**Crystals that contain arsenic: band gaps**

Using FLEUR MaX-R8.1 with PBE, the band gaps were calculated for 8 crystals that contain arsenic. The table below shows what came out. The crystal structures used here were relaxed beforehand with a different method, rev-vdW-DF2. The mean atomic mass is given for reference. It follows from the formula and is not something the calculations produce.

| crystal | structure | mean atomic mass (u) | band gap (eV) |
|---|---|---|---|
| BAs | P-6m2 | 42.9 | 0.498 |
| BAs | P6_3/mmc | 42.9 | 0.000 |
| Ge2SbAsS5 | P3m1 | 55.8 | 0.499 |
| VGe2As | R3m | 67.8 | 0.000 |
| Ge2SbAsSe5 | P3m1 | 81.9 | 0.195 |
| Ge2As2Te5 | P-3m1 | 103.7 | 0.291 |
| SiPbSbAs | R3m | 108.0 | 0.220 |
| Ge2SbAsTe5 | P3m1 | 108.9 | 0.154 |

In this table, the mean atomic mass and the band gap do not seem to be related in any clear way. A simple series shows a clear trend. In Ge2SbAsS5 0.499 eV, Ge2SbAsSe5 0.195 eV, Ge2SbAsTe5 0.154 eV, one element is replaced by the next one down its group, and each replacement lowers the band gap.